The elastic constant C11 and Young's modulus of 6 crystals that contain oxygen were calculated with r2SCAN+SOC, using the unnamed code, and are given in the table. Mean atomic mass is taken from the formula alone.

| crystal | structure | C11 (GPa) | Young's modulus (GPa) | mean atomic mass (u) |
|---|---|---|---|---|
| ReO3 | ReO3 type | 675 | 351.9 | 58.6 |
| WO3 | ReO3 type | 668 | 350.7 | 58.0 |
| TcO3 | ReO3 type | 586 | 321.1 | 36.2 |
| MoO3 | ReO3 type | 588 | 313.3 | 36.0 |
| GeO2 | P4_12_12 | 49 | 54.5 | 34.9 |
| SiO2 | P4_12_12 | 57 | 64.6 | 20.0 |

Elastic constant C11 spans from 49 GPa for GeO2 to 675 GPa for ReO3. On the whole, Young's modulus follows elastic constant C11: the higher the elastic constant C11, the higher the Young's modulus, with exceptions. Compare MoO3 and TcO3. MoO3 has a higher elastic constant C11 (588 GPa vs 586 GPa), but its Young's modulus is lower: 313.3 GPa vs 321.1 GPa.